Values for volume per atom and density of 15 crystals of space group P-6m2 come from PBE calculations run in VASP 6.6.1. The mean atomic mass is not a computed result, it follows from the formula.

| crystal | volume per atom (Å³) | density (g/cm³) | mean atomic mass (u) |
|---|---|---|---|
| Li2B3 | 12.6 | 1.2 | 9.3 |
| CaLi6N2 | 14.7 | 1.4 | 12.2 |
| Si5P | 15.9 | 3.0 | 28.6 |
| SbP3 | 27.4 | 3.3 | 53.7 |
| NaCuH2 | 10.0 | 3.7 | 22.1 |
| Si4PI | 19.2 | 3.9 | 45.0 |
| CrNCl | 14.0 | 4.0 | 33.8 |
| Li4TmGe | 18.2 | 4.1 | 44.9 |
| Ti5Si | 16.2 | 4.6 | 44.6 |
| Si2Bi2S | 33.3 | 5.0 | 101.2 |
| Ge | 23.9 | 5.1 | 72.6 |
| AlIn2N3 | 15.8 | 5.2 | 49.8 |
| ScSbTe4 | 29.8 | 6.3 | 112.9 |
| InBiSe4 | 25.7 | 6.9 | 106.6 |
| Ir2Ru3 | 14.1 | 16.2 | 137.5 |

At 33.3 Å³, the volume per atom of Si2Bi2S is the largest here. The volume per atom of NaCuH2, 10.0 Å³, is the smallest. A higher mean atomic mass usually goes with a larger volume per atom. An exception: Ir2Ru3 has a higher mean atomic mass than Si4PI (137.5 u, 45.0 u), and still its volume per atom is smaller (14.1 Å³, 19.2 Å³).